## How point defects in crystals that contain germanium compare in maximum gap near the Fermi level, change in volume per atom and distance to the site's neighbours

Here are 7 point defects in crystals that contain germanium with their maximum gap near the Fermi level, change in volume per atom and distance to the site's neighbours. Every value comes from a PBEsol calculation run in GPAW 26.7.0.

```
crystal     crystal structure                      defect  max. gap near the Fermi level (eV)  change in volume (%)  mean distance to neighbours (Å)
Ge2SiN4                  Imma  Bi-doped, cell of 28 atoms                                 0.9                  5.25                             2.20
Ge6Te3SeS2                 P1  As-doped, cell of 24 atoms                                 0.3                 -0.46                             2.60
Si5Ge                      Pm                     2.5% Ga                                 0.3                  0.34                             2.41
SiGe              zinc blende                    6.25% Ga                                 0.4                  0.42                             2.43
Si7Ge                   P-43m   P-doped, cell of 32 atoms                                 0.3                 -0.78                             2.35
Si2Ge                    C2/m   B-doped, cell of 24 atoms                                 0.3                 -3.83                             2.09
Si3Ge2                   C2/m  Sb-doped, cell of 30 atoms                                 0.3                  1.73                             2.62
```

No crystal in the table exceeds the change in volume per atom of Bi-doped Ge2SiN4, at 5.25 %, and none falls below that of B-doped Si2Ge, at -3.83 %. The maximum gap near the Fermi level generally follows the change in volume per atom. Crystals with a larger change in volume per atom mostly show a larger maximum gap near the Fermi level, even if not all of them do. Sb-doped Si3Ge2 and SiGe with 6.25% Ga go against this trend. Sb-doped Si3Ge2 has the larger change in volume per atom (1.73 % against 0.42 %), yet its maximum gap near the Fermi level is smaller, at 0.3 eV against 0.4 eV.